### Density of states near the Fermi level and volume per atom for a set of crystals of space group Cm

The table below gives calculated values of the density of states near the Fermi level and volume per atom for 7 crystals of space group Cm. All calculations used PBEsol as implemented in the unnamed plane-wave code.

| crystal | DOS within 0.2 eV of the Fermi level (states/eV per atom) | volume per atom (Å³) |
|---|---|---|
| Ta5NbC3 | 0.24 | 13.65 |
| AlGa3Sb2N2 | 0.20 | 18.32 |
| Ni3Sn3Bi | 0.45 | 18.22 |
| Si5Ge3C2 | 0.12 | 16.01 |
| Ga3Sn | 0.28 | 21.73 |
| TaSi3C4 | 0.28 | 10.66 |
| ZnSnTe2 | 0.24 | 27.47 |

At 0.45 states/eV per atom, the density of states near the Fermi level of Ni3Sn3Bi is the highest in the table. That of Si5Ge3C2, 0.12 states/eV per atom, is the lowest. For these crystals, knowing the volume per atom gives little indication of the density of states near the Fermi level.